A table of maximum shift of a host atom, outward shift of the neighbours, density of states near the Fermi level and defect formation energy for point defects in crystals that contain platinum

We used the unnamed code with PBEsol to calculate the maximum shift of a host atom, outward shift of the neighbours, density of states near the Fermi level and defect formation energy of 9 point defects in crystals that contain platinum, and the table summarizes what came out.

```
crystal    crystal structure                                                                                 defect  max. shift of a host atom (Å)  mean outward shift of neighbours (Å)  DOS within 0.4 eV of the Fermi level (states/eV per atom)  defect formation energy (eV)
SrPtSb                 P-6m2                Sb vacancy, +0.75% biaxial strain in the (0001) plane, cell of 23 atoms                           0.19                                   0.2                                                      0.533                         3.039
Al3Pt2                 P-3m1  Al vacancy (11-fold site), −0.8% biaxial strain in the (0001) plane, cell of 29 atoms                           0.17                                   0.0                                                      0.258                         2.814
Ti3PtSi4                  Pm                                             Ti vacancy (site 2 of 3), cell of 31 atoms                           0.17                                  -0.1                                                      0.558                         1.905
PtBi2                   Pa-3                                                           Pt vacancy, cell of 23 atoms                           0.13                                  -0.1                                                      0.486                         0.906
Pt4Os                   R-3m                                                           Os vacancy, cell of 34 atoms                           0.11                                   0.0                                                      1.136                         1.423
FeNiPt2               P4/mmm                                                           Pt vacancy, cell of 31 atoms                           0.11                                  -0.1                                                      0.912                         2.126
Pt2SiGe                   Pm                                      Si-on-Ge antisite (site 2 of 4), cell of 32 atoms                           0.10                                  -0.1                                                      0.259                        -0.342
Pt8Si5Ge3                 Cm                      Ge-on-Si antisite (next to 1 Ge, 6 Pt and 1 Si), cell of 32 atoms                           0.09                                   0.0                                                      0.255                         0.405
MgNbPt2               P4/mmm                                                    Nb-on-Mg antisite, cell of 32 atoms                           0.05                                   0.0                                                      0.554                         1.544
```

Of all the crystals listed, the Sb vacancy in SrPtSb has the largest maximum shift of a host atom (0.19 Å) and the Nb-on-Mg antisite in MgNbPt2 the smallest (0.05 Å). There is a general tendency for the maximum shift of a host atom to be larger where the defect formation energy is higher. A counterexample is the Nb-on-Mg antisite in MgNbPt2, whose defect formation energy (1.544 eV) is higher than that of the Pt vacancy in PtBi2 (0.906 eV) but whose maximum shift of a host atom (0.05 Å) is smaller than the value for the Pt vacancy in PtBi2 (0.13 Å).

Defect energies are given for neutral defects, with the pure elements as the source and sink of atoms.